## Crystals of four elements compared by band gap and net spin moment per atom

VASP calculations with HSE06 give the band gap and net spin moment per atom of the 9 crystals of four elements listed here. The underlying crystal structures were obtained by relaxation with PBEsol.

<table>
<tr><th>crystal</th><th>structure</th><th>band gap (eV)</th><th>net moment per atom (μB)</th></tr>
<tr><td>GdYPt2Sb2</td><td>R3m</td><td>0.8</td><td>1.2</td></tr>
<tr><td>Fe2Cu2Te3S</td><td>C2</td><td>0.0</td><td>0.8</td></tr>
<tr><td>Mn2FeAs6C6</td><td>P-31m</td><td>0.6</td><td>0.7</td></tr>
<tr><td>Mn2FeC6N6</td><td>P-31m</td><td>4.5</td><td>0.7</td></tr>
<tr><td>Sc2CrN2O2</td><td>P-6m2</td><td>0.0</td><td>0.3</td></tr>
<tr><td>Ba2TiRuO6</td><td>Pmm2</td><td>0.0</td><td>0.2</td></tr>
<tr><td>V2WMoO10</td><td>P-4</td><td>2.1</td><td>0.1</td></tr>
<tr><td>La2AlRuO6</td><td>P4/mmm</td><td>0.0</td><td>0.1</td></tr>
<tr><td>CaTiFe2O6</td><td>R3</td><td>3.3</td><td>0.0</td></tr>
</table>

Averaged over the 4 crystals that contain iron, the band gap is 2.1 eV. The remaining crystals average 0.6 eV. The band gap appears unrelated to the net spin moment per atom within this set. Calculations of this kind cannot confirm that every crystal here can be made. Some exist only on paper.